We calculated volume per atom and Fermi velocity for 16 crystals that contain nickel with revPBE. GPAW was used for all runs. The results are listed below.

```
crystal     structure  volume per atom (Å³)  mean Fermi velocity (×10⁵ m/s)
Ni3Si      Cu3Au type                10.962                             1.6
Ti2Ni    antifluorite                16.948                             1.8
NiMoSi   half-Heusler                14.872                             1.9
NiPt2        fluorite                16.237                             2.2
TiNi3      Cu3Au type                11.970                             2.5
TaNi3           Fm-3m                12.779                             2.5
TaNiSi   half-Heusler                15.383                             3.7
NiH         rock salt                 6.550                             4.0
Ni2PdSn         F-43m                14.631                             4.9
Ni2AgSn         F-43m                15.392                             5.5
NiCu2Ag         F-43m                13.547                             5.6
Ni2AuSn         F-43m                15.569                             5.6
Ni2CuSn         F-43m                13.761                             5.9
AlNi             R-3m                12.840                             6.1
Al2Ni       CdI2 type                14.123                             6.1
NiSi2        fluorite                13.668                             6.8
```

For Ti2Ni the volume per atom is 16.948 Å³, the largest value here. For NiH it is 6.550 Å³, the smallest value. We find no clear trend of the volume per atom with the Fermi velocity in this set. Down the group, with only one element changed, the volume per atom rises steadily: Ni2CuSn 13.761 Å³, Ni2AgSn 15.392 Å³, Ni2AuSn 15.569 Å³.